Results for films with (010) faces that contain oxygen: electron affinity, band gap, surface energy and ionisation energy

Using VASP, the electron affinity, band gap, surface energy and ionisation energy of 10 films with (010) faces that contain oxygen were calculated with PBE. The results are tabulated below.

```
crystal       crystal structure    film  electron affinity (eV)  band gap (eV)  surface energy (J/m²)  ionisation energy (eV)
Mg3ZnO4(010)               C2/m   4.5 Å                   3.710            0.6                    2.0                   4.333
AlInO3(010)                  Cc   6.1 Å                   4.386            2.0                    1.1                   6.397
NbAlO4(010)                Cmmm   6.6 Å                   4.177            2.9                    0.2                   7.060
TiO2(010)                  Pbcn  11.2 Å                   4.497            2.6                    0.8                   7.089
ZrTiO4(010)                  Pc  10.0 Å                   4.259            2.9                    1.2                   7.159
SnO2(010)                  Pbcn  11.7 Å                   6.295            0.9                    1.3                   7.232
TiSiO4(010)                Cmmm  15.9 Å                   6.593            0.9                    0.9                   7.503
GeO2(010)                  Pbcn  13.5 Å                   6.429            1.3                    1.2                   7.713
GeSnO4(010)              P2_1/c   9.4 Å                   6.480            1.5                    0.9                   7.965
SiGeO4(010)                  Pc  14.3 Å                   5.192            2.8                    1.4                   8.007
```

Of the listed crystals, SiGeO4(010) has the highest ionisation energy, at 8.007 eV, and Mg3ZnO4(010) the lowest, at 4.333 eV. Crystals with a larger electron affinity mostly have a higher ionisation energy as well. One exception is given by TiSiO4(010) and SiGeO4(010), with values of electron affinity of 6.593 eV and 5.192 eV and values of ionisation energy of 7.503 eV and 8.007 eV. Here the crystal with the larger electron affinity, TiSiO4(010), has the lower ionisation energy. A mean ionisation energy of 7.895 eV is found for the 3 crystals that contain germanium. For the others, the mean is 6.682 eV.